# Values of volume per atom and Debye temperature in crystals of space group Cm

For 15 crystals of space group Cm, the volume per atom and Debye temperature given below were calculated with PET-OMat-S using UPET.

| crystal | volume per atom (Å³) | elastic Debye temperature (K) |
|---|---|---|
| AlIn5Sb6 | 35.4 | 187.1 |
| Zn5Te2Se2S | 25.1 | 252.9 |
| Ta2W4CN5 | 10.6 | 524.9 |
| Ag4TeSeS4 | 20.3 | 203.4 |
| Ga4Bi2AsP | 27.8 | 218.6 |
| Nb5TeSeS2 | 18.8 | 364.8 |
| Ni3PtW | 12.7 | 360.9 |
| Ni7RuSi8 | 12.4 | 484.2 |
| Cu3Sn2Sb2 | 20.7 | 177.4 |
| NbBiSe4 | 29.0 | 108.4 |
| AlGa4InN6 | 12.2 | 591.7 |
| CaMnSeS | 21.7 | 321.8 |
| AlGa5N6 | 11.6 | 665.9 |
| CrNi10W | 11.2 | 413.1 |
| Ga3In2As3P2 | 24.7 | 303.5 |

The Debye temperature ranges from 108.4 K for NbBiSe4 to 665.9 K for AlGa5N6. As the volume per atom increases, the Debye temperature tends to decrease. One departure from the trend concerns Zn5Te2Se2S and Cu3Sn2Sb2. The volume per atom is 25.1 Å³ for Zn5Te2Se2S and 20.7 Å³ for Cu3Sn2Sb2, while the Debye temperature is 252.9 K and 177.4 K respectively, so the Debye temperature of Zn5Te2Se2S is higher. The tendency is also broken by Ga3In2As3P2 and Ag4TeSeS4, since the larger volume per atom belongs to Ga3In2As3P2 (24.7 Å³, against 20.3 Å³ for Ag4TeSeS4) while Ga3In2As3P2 has the higher Debye temperature (303.5 K, against 203.4 K). A mean Debye temperature of 594.2 K applies to the 3 crystals that contain nitrogen, while the rest average 283.0 K.